The density of states near the Fermi level, formation energy and volume per atom of crystals that contain tantalum

In this section we look at 10 crystals that contain tantalum, whose density of states near the Fermi level, formation energy and volume per atom were calculated with PBEsol in VASP 6.6.1 and are given in the table below. We should add that the mean atomic mass does not come from the calculations, since it is fixed by the chemical formula alone.

<table>
<tr><th>crystal</th><th>DOS within 0.2 eV of the Fermi level (states/eV per atom)</th><th>formation energy (eV/atom)</th><th>volume per atom (Å³)</th><th>mean atomic mass (u)</th></tr>
<tr><td>TaNbMo2C2 (P3m1)</td><td>0.4</td><td>−0.4068</td><td>13.0</td><td>82</td></tr>
<tr><td>TiTaNb2Rh4 (Amm2)</td><td>0.5</td><td>−0.5497</td><td>15.2</td><td>103</td></tr>
<tr><td>ZrTa3Si4 (Pmmm)</td><td>0.4</td><td>−0.3653</td><td>16.0</td><td>93</td></tr>
<tr><td>TaSi2SnC2 (P3m1)</td><td>0.5</td><td>0.2001</td><td>14.1</td><td>63</td></tr>
<tr><td>TaRuN2 (P6_3/mmc)</td><td>0.7</td><td>−0.4185</td><td>10.2</td><td>78</td></tr>
<tr><td>ZrTa2 (I4/mmm)</td><td>1.3</td><td>0.0873</td><td>19.2</td><td>151</td></tr>
<tr><td>TaAg3 (Cu3Au type)</td><td>1.8</td><td>0.6319</td><td>17.1</td><td>126</td></tr>
<tr><td>Ta3Si (Pm-3n)</td><td>1.0</td><td>−0.3034</td><td>16.3</td><td>143</td></tr>
<tr><td>TaFe2B4 (Immm)</td><td>0.6</td><td>−0.5727</td><td>8.4</td><td>48</td></tr>
<tr><td>Ta2MoN3 (P-6)</td><td>0.4</td><td>−0.9922</td><td>11.1</td><td>83</td></tr>
</table>

The volume per atom ranges from 8.4 Å³ for TaFe2B4 up to 19.2 Å³ for ZrTa2. On the whole, crystals with a larger volume per atom also tend to have a higher mean atomic mass, although the trend is not without exceptions. Looking closely, TaSi2SnC2 and Ta2MoN3 do not fit the pattern. The volume per atom is 14.1 Å³ for TaSi2SnC2 and 11.1 Å³ for Ta2MoN3, while the mean atomic mass is 63 u for TaSi2SnC2 and 83 u for Ta2MoN3, so the mean atomic mass of TaSi2SnC2 is lower.